We calculated the lattice parameter b and formation energy of 9 crystals of space group Pm that contain selenium at the LDA level with CP2K 2026.2. The values are listed in the table below. The mean atomic mass requires no calculation, being determined by the composition of each crystal.

```
crystal        b (Å)  formation energy (eV/atom)  mean atomic mass (u)
Cd2Hg2Te3Se   4.5055                       -0.27                135.97
MoTeSe        3.3491                       -0.36                100.84
Sb2As2Te3Se3  3.9740                       -0.06                101.31
ZrSnSe2S2     3.6465                       -0.93                 72.00
In3SbTe3Se3   4.1144                       -0.31                108.59
Fe2Te3Se      3.7577                       -0.19                 95.58
GaInTeSe      4.0021                       -0.39                 97.78
Mo2TeSe2S     3.2907                       -0.65                 84.92
Zn2CdHgSe4    4.1072                       -0.50                 94.96
```

Across the table, the lattice parameter b is largest for Cd2Hg2Te3Se (4.5055 Å) and smallest for Mo2TeSe2S (3.2907 Å). There is a broad tendency for the lattice parameter b to increase with the mean atomic mass: entries with a higher mean atomic mass mostly show a larger lattice parameter b. MoTeSe and Zn2CdHgSe4 depart from this trend: MoTeSe has the higher mean atomic mass (100.84 u against 94.96 u), yet its lattice parameter b is smaller (3.3491 Å against 4.1072 Å).